Density of states near the Fermi level and mean nearest-neighbour distance computed for crystals that contain aluminium

This table contains calculated values of the density of states near the Fermi level and mean nearest-neighbour distance for 8 crystals that contain aluminium. The calculations were made with LDA in SIESTA. Values of the mean atomic mass derive from the formula rather than from the calculations.

| crystal | structure | DOS within 0.2 eV of the Fermi level (states/eV per atom) | mean atomic mass (u) | mean nearest-neighbour distance (Å) |
|---|---|---|---|---|
| Ti3AlC | Pm-3m | 0.6 | 36.5 | 2.228 |
| Al3Ni2Rh | P-3m1 | 0.5 | 50.2 | 2.481 |
| AlCu3 | Pmmn | 0.3 | 54.4 | 2.523 |
| AlAg | I4_1/amd | 0.3 | 67.4 | 2.785 |
| Al2Ir | antifluorite | 0.4 | 82.1 | 2.515 |
| Al2Pb | CdI2 type | 0.5 | 87.1 | 2.917 |
| Al2Te3 | P-3m1 | 0.3 | 87.4 | 2.733 |
| TaAlCoRu | Pmmm | 0.8 | 92.0 | 2.574 |

Crystals with a higher mean atomic mass tend to have a larger mean nearest-neighbour distance as well. This does not hold for TaAlCoRu and AlAg. The mean atomic mass of TaAlCoRu is higher, 92.0 u against 67.4 u, while its mean nearest-neighbour distance is smaller, 2.574 Å against 2.785 Å. The largest mean nearest-neighbour distance in the table is found for Al2Pb (2.917 Å), the smallest for Ti3AlC (2.228 Å).